## Computed in-plane Young's modulus and mean nearest-neighbour distance of selected single layers

This section collects in-plane Young's modulus and mean nearest-neighbour distance for 9 single layers. All values are my own PBE results from Quantum ESPRESSO.

```
crystal    in-plane Young's modulus (N/m)  mean nearest-neighbour distance (Å)
In2SeS                              49.29                                2.617
NbS2                                89.14                                2.485
GeS                                 18.51                                2.422
ZnCl2                               30.39                                2.488
WTe2                                85.40                                2.748
WS2                                138.53                                2.420
Ge2SeS                              22.58                                2.468
Hf2BrN2Cl                          127.94                                2.367
LiAlBr4                             25.35                                2.538
```

The mean nearest-neighbour distance ranges from 2.367 Å for Hf2BrN2Cl to 2.748 Å for WTe2. The in-plane Young's modulus and the mean nearest-neighbour distance do not follow each other in any clear way here.